This table covers 10 crystals that contain nitrogen. For each, the Young's modulus, minimum direct gap, mean nearest-neighbour distance and transverse speed of sound were computed with r2SCAN. VASP was used.

| crystal | Young's modulus (GPa) | minimum direct gap (eV) | mean nearest-neighbour distance (Å) | transverse speed of sound (km/s) |
|---|---|---|---|---|
| Y2AlInN4 (P-4m2) | 121.8 | 1.3 | 2.122 | 2.949 |
| ScInN2 (P4/mmm) | 312.8 | 1.3 | 2.290 | 4.435 |
| CuPN2 (I-42d) | 283.8 | 2.4 | 1.757 | 4.544 |
| Ga3AlN4 (Cm) | 290.9 | 2.9 | 1.919 | 4.613 |
| YSc2InN4 (R-3m) | 305.1 | 2.0 | 2.302 | 4.621 |
| YN (rock salt) | 308.2 | 1.0 | 2.448 | 4.698 |
| AlGa2N3 (Immm) | 440.4 | 2.0 | 2.064 | 5.330 |
| YSc2N3 (I4/mmm) | 349.1 | 0.7 | 2.230 | 5.499 |
| YSc4N5 (Immm) | 374.2 | 0.9 | 2.256 | 5.791 |
| AlSiCN (P3m1) | 382.7 | 4.8 | 1.846 | 6.989 |

- At the top of the range in transverse speed of sound stands AlSiCN, with 6.989 km/s. At the bottom stands Y2AlInN4, with 2.949 km/s.
- The transverse speed of sound and the Young's modulus tend to rise together. A higher transverse speed of sound is mostly found with a higher Young's modulus.
- One exception is Ga3AlN4 compared with ScInN2: Ga3AlN4 has the higher transverse speed of sound of the two (4.613 km/s against 4.435 km/s), yet its Young's modulus is lower (290.9 GPa against 312.8 GPa).
- The crystals that contain indium number 3. A mean transverse speed of sound of 4.002 km/s is found for them, against 5.352 km/s for the rest.